### Computed work function and density of states near the Fermi level of films that contain magnesium

Below are the work function and density of states near the Fermi level of 15 films that contain magnesium, all calculated with PBEsol in GPAW 26.7.0.

```json
[
  {"crystal": "MgAl5(010)", "crystal structure": "C2/m", "film": "8.8 Å", "work function (eV)": 3.70, "DOS within 0.2 eV of the Fermi level (states/eV per atom)": 0.437},
  {"crystal": "MgIn2Sb(010)", "crystal structure": "Cm", "film": "10.3 Å", "work function (eV)": 4.18, "DOS within 0.2 eV of the Fermi level (states/eV per atom)": 0.416},
  {"crystal": "Lu2MgGa(110)", "crystal structure": "Heusler", "film": "7.5 Å", "work function (eV)": 3.91, "DOS within 0.2 eV of the Fermi level (states/eV per atom)": 0.751},
  {"crystal": "BaMgGe(100)", "crystal structure": "P4/nmm", "film": "9.3 Å", "work function (eV)": 2.61, "DOS within 0.2 eV of the Fermi level (states/eV per atom)": 0.292},
  {"crystal": "MgAl2Cu(001)", "crystal structure": "–", "film": "14 Å, Al at the surface", "work function (eV)": 4.28, "DOS within 0.2 eV of the Fermi level (states/eV per atom)": 0.356},
  {"crystal": "LiMg(110)", "crystal structure": "CsCl type", "film": "19.4 Å", "work function (eV)": 3.71, "DOS within 0.2 eV of the Fermi level (states/eV per atom)": 0.487},
  {"crystal": "MgAu(110)", "crystal structure": "CsCl type", "film": "11.5 Å", "work function (eV)": 4.18, "DOS within 0.2 eV of the Fermi level (states/eV per atom)": 0.349},
  {"crystal": "MgZr2Hf2Zn(110)", "crystal structure": "–", "film": "9 Å, Mg at the surface", "work function (eV)": 4.17, "DOS within 0.2 eV of the Fermi level (states/eV per atom)": 1.045},
  {"crystal": "Mg2ZnCuO4(001)", "crystal structure": "–", "film": "12 Å, Cu at the surface", "work function (eV)": 6.03, "DOS within 0.2 eV of the Fermi level (states/eV per atom)": 0.415},
  {"crystal": "MgIn2(010)", "crystal structure": "C2/m", "film": "6.5 Å", "work function (eV)": 4.05, "DOS within 0.2 eV of the Fermi level (states/eV per atom)": 0.565},
  {"crystal": "MgSb2(100)", "crystal structure": "P2_1/m", "film": "9.1 Å", "work function (eV)": 4.38, "DOS within 0.2 eV of the Fermi level (states/eV per atom)": 0.440},
  {"crystal": "Ba5Mg3In2Ge5(100)", "crystal structure": "–", "film": "12 Å, In at the surface", "work function (eV)": 3.27, "DOS within 0.2 eV of the Fermi level (states/eV per atom)": 0.371},
  {"crystal": "LuYMgAl(110)", "crystal structure": "F-43m", "film": "10.2 Å", "work function (eV)": 3.90, "DOS within 0.2 eV of the Fermi level (states/eV per atom)": 0.877},
  {"crystal": "BaMgCdGe2(100)", "crystal structure": "–", "film": "9 Å, Cd at the surface", "work function (eV)": 3.43, "DOS within 0.2 eV of the Fermi level (states/eV per atom)": 0.367},
  {"crystal": "MgAg3(100)", "crystal structure": "I4/mmm", "film": "10.2 Å", "work function (eV)": 4.06, "DOS within 0.2 eV of the Fermi level (states/eV per atom)": 0.394}
]
```

- For these crystals, the work function does not follow the density of states near the Fermi level in any obvious way.
- Looking at work function, Mg2ZnCuO4(001) comes out highest at 6.03 eV and BaMgGe(100) lowest at 2.61 eV.
- Although MgIn2Sb(010) and Mg2ZnCuO4(001) are nearly matched in density of states near the Fermi level (0.416 states/eV per atom and 0.415 states/eV per atom), their work function is quite different, 4.18 eV for MgIn2Sb(010) and 6.03 eV for Mg2ZnCuO4(001).